## The calculated volume per atom and elastic constant C12 of a set of crystals of two elements

The table brings together 11 crystals of two elements and their volume per atom and elastic constant C12, every figure the result of a calculation with LDA, run in CP2K 2026.2.

| crystal | volume per atom (Å³) | C12 (GPa) |
|---|---|---|
| CoGe (CsCl type) | 11.61 | 163.2 |
| SnO2 (Pa-3) | 10.77 | 140.6 |
| SiC (zinc blende) | 10.07 | 137.7 |
| CoGe (P2_13) | 11.58 | 136.4 |
| InSe (rock salt) | 23.92 | 47.9 |
| CaCd3 (Cu3Au type) | 22.77 | 44.4 |
| SnSe2 (P6_3mc) | 24.56 | 33.5 |
| VBr2 (CdI2 type) | 23.47 | 24.2 |
| SbTe (P-3m1) | 30.98 | 23.7 |
| YSb (rock salt) | 27.76 | 16.4 |
| ZnSe (P4/nmm) | 21.20 | 16.3 |

For volume per atom, SbTe sits at the upper end of the table with 30.98 Å³ and SiC at the lower end with 10.07 Å³. On the whole, crystals with a larger volume per atom have a lower elastic constant C12, though the rule is not strict. The trend is not without exceptions. The volume per atom of SnSe2 is larger than that of ZnSe, 24.56 Å³ compared with 21.20 Å³, but the elastic constant C12 of SnSe2 is higher: 33.5 GPa against 16.3 GPa.

As a rule, LDA underestimates volumes by a small margin, so the densities it gives are somewhat high.